For 8 crystals of space group P3m1, we calculated the band gaps. The calculations used WC and were carried out in FLEUR MaX-R8.1. The atomic positions and cells come from an earlier relaxation with PBEsol. The mean atomic mass comes from the formula alone, not from the calculations.

<table>
<tr><th>crystal</th><th>mean atomic mass (u)</th><th>band gap (eV)</th></tr>
<tr><td>Cd2HgTeS2</td><td>102.9</td><td>0.00</td></tr>
<tr><td>CoIr</td><td>125.6</td><td>0.00</td></tr>
<tr><td>SiGe2</td><td>57.8</td><td>0.35</td></tr>
<tr><td>ZnHgS2</td><td>82.5</td><td>0.36</td></tr>
<tr><td>InAlSb2</td><td>96.3</td><td>0.39</td></tr>
<tr><td>Ga3As2P</td><td>65.0</td><td>0.70</td></tr>
<tr><td>Mg4TeS3</td><td>40.1</td><td>1.20</td></tr>
<tr><td>ScBN2</td><td>20.9</td><td>1.92</td></tr>
</table>

There is a clear tendency here. The band gap is usually smaller when the mean atomic mass is higher. Compare InAlSb2 with SiGe2. The mean atomic mass is 96.3 u for InAlSb2 and 57.8 u for SiGe2. The band gap is 0.39 eV for InAlSb2 and 0.35 eV for SiGe2. So InAlSb2 has the higher mean atomic mass but the larger band gap.

With WC, calculated band gaps are usually smaller than those found in measurements.